For 8 crystals that contain strontium I ran HSE06@PBE calculations in GPAW. The table shows the resulting band gaps. I took the crystal structures from an earlier relaxation with PBEsol and did not relax them again. The mean atomic mass in the table is taken from the formula and is not a calculation result. Keep in mind that these calculations say nothing about whether every crystal here can be made. Some are only hypothetical.

```
crystal             band gap (eV)  mean atomic mass (u)
SrTaNO2 (Pmc2_1)              2.4                 62.91
BaSr3Cl8 (Pm-3m)              6.6                 56.98
Sr2HfSnO6 (I4/m)              6.0                 56.84
SrCaZrHfO6 (F-43m)            5.4                 49.34
SrMoSnO6 (P312)               3.8                 44.25
SrAlS2F (P4/mmm)              1.2                 39.54
SrSiN2 (Cmce)                 3.9                 35.93
SrH2CClO3 (C2/m)              5.3                 23.14
```

BaSr3Cl8 has the largest band gap in the table at 6.6 eV, and SrAlS2F has the smallest band gap at 1.2 eV. The mean atomic mass tells you little about the band gap in this table. I don't see a consistent pattern.